Crystals of space group P4/nmm: density, formation energy and mean nearest-neighbour distance

Below are the density, formation energy and mean nearest-neighbour distance of 8 crystals of space group P4/nmm. The calculations used MACE-MPA-0 as implemented in MACE.

```
crystal     density (g/cm³)  formation energy (eV/atom)  mean nearest-neighbour distance (Å)
PdMoGe                  9.6                     -0.2064                               2.5240
ThAs2                   8.7                     -1.0444                               2.9518
LaRh2As2                8.7                     -0.9861                               2.6386
Fe2As                   8.0                     -0.0497                               2.4054
SmSbTe                  7.5                     -1.1751                               3.1536
LaSbSe2O                5.9                     -1.7641                               2.5640
BaSrZrTiO6              5.5                     -3.3111                               2.1734
NbPO5                   3.8                     -2.5991                               1.6086
```

Of all entries, Fe2As has the highest formation energy (-0.0497 eV/atom) and BaSrZrTiO6 the lowest formation energy (-3.3111 eV/atom). The formation energy and the density tend to rise together: a higher formation energy usually comes with a higher density. The tendency does not hold for Fe2As and ThAs2. Although Fe2As has a higher formation energy (-0.0497 eV/atom against -1.0444 eV/atom), its density of 8.0 g/cm³ is lower than the 8.7 g/cm³ of ThAs2.